The table lists band gap, ionisation energy and electron affinity for 13 films with (11-20) faces, calculated with r2SCAN in the unnamed code. Before these runs, all structures were relaxed using PBEsol.

```
crystal             crystal structure             film  band gap (eV)  ionisation energy (eV)  electron affinity (eV)
CdSnO3(11-20)                     R-3            8.2 Å            1.7                     7.1                    5.43
Si9C(11-20)                       R3m            3.7 Å            0.8                     5.3                    4.58
In2AsN(11-20)                     R3m            5.8 Å            0.4                     5.0                    4.57
AlInSbP(11-20)                    R3m           10.5 Å            0.5                     4.9                    4.34
Cd2H2BrClO2(11-20)               P3m1            5.5 Å            3.2                     7.2                    3.95
TaSiC2(11-20)                    P3m1            6.4 Å            0.3                     4.2                    3.95
GaInSb2(11-20)                   P3m1            8.9 Å            1.1                     5.0                    3.81
GaIn2Sb3(11-20)                  P3m1            4.5 Å            1.3                     5.0                    3.73
Y2Sc2Si3(11-20)                 P-6m2            4.7 Å            0.2                     3.5                    3.36
ScAl2InN4(11-20)                 P3m1            6.6 Å            1.9                     5.0                    3.12
Sc3InN4(11-20)                   R-3m            8.0 Å            0.7                     3.8                    3.08
Ge3Sn(11-20)                     P3m1  6.2 Å, H-capped            2.0                     5.1                    3.08
RbCd4As3(11-20)                  R-3m            4.5 Å            1.3                     4.2                    2.83
```

Of all entries, Cd2H2BrClO2(11-20) has the largest band gap at 3.2 eV, while Y2Sc2Si3(11-20) has the smallest at 0.2 eV. Where the ionisation energy is higher, the band gap is larger in most cases.

Not every pair follows this. For In2AsN(11-20) the ionisation energy is 5.0 eV, for RbCd4As3(11-20) it is 4.2 eV, yet the band gap of In2AsN(11-20), at 0.4 eV, is smaller than the 1.3 eV of RbCd4As3(11-20). CdSnO3(11-20) and Cd2H2BrClO2(11-20) have nearly the same ionisation energy (7.1 eV and 7.2 eV), but their band gap differs clearly: 1.7 eV against 3.2 eV.